The minimum direct gaps of crystals of space group R-3m that contain germanium

The values in the table were not taken from experiment but calculated with PBE in CP2K: they gave the minimum direct gaps of 10 crystals of space group R-3m that contain germanium. Before these calculations, the crystal structures had been relaxed with PBEsol. The column for mean atomic mass did not come from the calculations. It was worked out from the formula.

```
crystal,mean atomic mass (u),minimum direct gap (eV)
SiGe4,63.7,0.338
SiGe,50.4,0.508
Ge3Sn3N8,49.0,0.573
HfGe5N8,46.7,0.931
Ge5SnN8,42.4,1.383
Zr4GeO10,39.8,2.418
SiGe5N8,35.9,2.198
Mg4SiGe,33.0,0.890
MgGeN2,31.2,2.804
Si5GeN8,23.2,2.451
```

When the crystals were compared by minimum direct gap and by mean atomic mass, a larger minimum direct gap was mostly matched by a lower mean atomic mass. For Ge5SnN8 compared with Mg4SiGe, the tendency was reversed. The minimum direct gap was 1.383 eV against 0.890 eV, while the mean atomic mass was 42.4 u against 33.0 u, so Ge5SnN8 had the larger minimum direct gap and still the higher mean atomic mass. The crystals Zr4GeO10 and Si5GeN8 had nearly the same minimum direct gap, 2.418 eV and 2.451 eV, but clearly different mean atomic masses, 39.8 u and 23.2 u. The largest minimum direct gap in the table belonged to MgGeN2, at 2.804 eV, while SiGe4 had the smallest minimum direct gap, at 0.338 eV.